**Point defects in crystals that contain silicon and their distance to the site's neighbours and change in volume per atom**

Below are 17 point defects in crystals that contain silicon with their distance to the site's neighbours and change in volume per atom. The values come from calculations with SevenNet-l3i5+D3(BJ), run in SevenNet 0.13.0.

| crystal | crystal structure | defect | mean distance to neighbours (Å) | change in volume (%) |
|---|---|---|---|---|
| Ag2HgSiTe2Se2 | C2 | Li-doped, cell of 32 atoms | 2.6242 | −1.407 |
| Co4Si3Ge | R3 | Al-doped, cell of 32 atoms | 2.6008 | 2.001 |
| CoSi | P2_13 | 12.5% Al | 2.5563 | 3.868 |
| SrSiO3 | cubic perovskite | Lu-doped, cell of 40 atoms | 2.5084 | −0.660 |
| HfSiO4 | I4_1/amd | Zr-doped, cell of 36 atoms | 2.2087 | 0.497 |
| Si5SnC6 | Cm | Sb-doped, cell of 48 atoms | 2.0724 | 0.016 |
| ZnCdSiGeO6 | R3 | Ga-doped, cell of 40 atoms | 1.9933 | 2.011 |
| Si2GeSnO8 | Cmmm | Sb-doped, cell of 48 atoms | 1.9854 | 1.705 |
| SiC | P6_3mc | B-doped, cell of 48 atoms | 1.9540 | 0.740 |
| BaAl2Si2O8 | P-3 | Sn-doped, cell of 39 atoms | 1.9382 | 2.918 |
| Si3SnO8 | Cmmm | 12.5% N | 1.8620 | 2.375 |
| Si3Ge3N8 | P-6 | Al-doped, cell of 28 atoms | 1.8479 | 2.135 |
| Si5GeN8 | Pm | Al-doped, cell of 28 atoms | 1.8236 | 1.664 |
| Si3N4 | P6_3/m | Ge-doped, cell of 28 atoms | 1.8226 | 1.462 |
| Si2N2O | Cmc2_1 | C-doped, cell of 30 atoms | 1.7741 | 1.036 |
| LaLuSi2O7 | C2 | 16.7% Al | 1.7615 | 1.021 |
| Y2SiGeO7 | Cm | F-doped, cell of 33 atoms | 1.7484 | 0.881 |

The distance to the site's neighbours is largest for Li-doped Ag2HgSiTe2Se2 (2.6242 Å) and smallest for F-doped Y2SiGeO7 (1.7484 Å). In this table, the change in volume per atom does not follow the distance to the site's neighbours in any clear way.